## Computed formation energy and density of states near the Fermi level of crystals of three elements

Below are formation energy and density of states near the Fermi level of 18 crystals of three elements, calculated with PBE using VASP.

```
crystal    structure  formation energy (eV/atom)  DOS within 0.2 eV of the Fermi level (states/eV per atom)
TiAl4Mo         F222                       -0.18                                                       0.94
Fe2Co3Pt3       Pmmm                       -0.14                                                       0.90
Fe2PdPt         P4mm                       -0.09                                                       0.76
Cr3FeC4         Pmmm                        0.20                                                       0.75
NiIrGe          Amm2                       -0.14                                                       0.69
CuSnP2         I-42d                       -0.02                                                       0.52
Pd3GePb2        R-3m                       -0.25                                                       0.52
ZrNb3Si4        Pmm2                       -0.38                                                       0.52
Mg3Cu3As4      P-43m                       -0.16                                                       0.50
AlGa2P3        P-3m1                       -0.11                                                       0.49
CoAgAs4         R-3m                        0.08                                                       0.45
Mg2PdPt         C2/m                       -0.55                                                       0.40
AlRuN         P4/nmm                        0.30                                                       0.37
AgSbSe2       P4/mmm                       -0.13                                                       0.29
InBSb2          P3m1                        0.44                                                       0.27
Sn2NCl          R-3m                        0.03                                                       0.21
Li2ZnSi3        P3m1                       -0.13                                                       0.20
Ga2CO            R3m                       -0.46                                                       0.13
```

Formation energy does not follow density of states near the Fermi level in any clear way here.